**Films that contain germanium: electron affinity, minimum direct gap and ionisation energy**

Here we collect 13 films that contain germanium. For each one the table gives the electron affinity, minimum direct gap and ionisation energy, calculated with HSE06 using VASP. All structures used here were first relaxed with r2SCAN.

| crystal | crystal structure | film | electron affinity (eV) | minimum direct gap (eV) | ionisation energy (eV) |
|---|---|---|---|---|---|
| Ge2Sb2Te5(010) | Cm | 12.0 Å | 3.967 | 0.89 | 4.8 |
| Sc2GeTe4(100) | I-4m2 | 8.7 Å | 3.852 | 1.17 | 5.0 |
| Ga2GeS(110) | I-42d | 4.0 Å | 3.424 | 2.21 | 5.5 |
| GeSn4Te4Se(11-20) | R3m | 8.7 Å | 3.860 | 1.24 | 4.9 |
| CdGeAs2(110) | I-42d | 6.4 Å | 4.502 | 1.07 | 5.5 |
| GeSnSb2Te5(010) | Cm | 6.2 Å | 3.659 | 1.18 | 4.8 |
| Si2Ge3Sn(010) | Imm2 | 18.2 Å, H-capped | 3.376 | 1.07 | 4.4 |
| HfGeN2O(010) | Cc | 12.3 Å | 2.585 | 2.98 | 5.6 |
| Ca2Ge(010) | Pnma | 9.6 Å | 2.558 | 0.40 | 3.0 |
| ThGeO4(001) | I4_1/a | 14.3 Å | 2.234 | 5.63 | 7.9 |
| AlGeP(11-20) | P3m1 | 3.9 Å | 3.978 | 1.69 | 5.6 |
| BaAlGeF(101) | P4/nmm | 3.9 Å | 2.276 | 1.31 | 3.6 |
| GeO2(110) | rutile | 15.6 Å | 5.665 | 3.40 | 9.0 |

- The minimum direct gap ranges from 0.40 eV for Ca2Ge(010) up to 5.63 eV for ThGeO4(001).
- If you compare pairs of crystals, the one with the larger minimum direct gap mostly also has the higher ionisation energy.
- The tendency does not hold for BaAlGeF(101) and CdGeAs2(110). The minimum direct gap of BaAlGeF(101) is 1.31 eV and that of CdGeAs2(110) is 1.07 eV, but the ionisation energy of BaAlGeF(101) (3.6 eV) is lower than that of CdGeAs2(110) (5.5 eV).
- The mean minimum direct gap is 4.00 eV for the 3 crystals that contain oxygen and 1.22 eV for all others.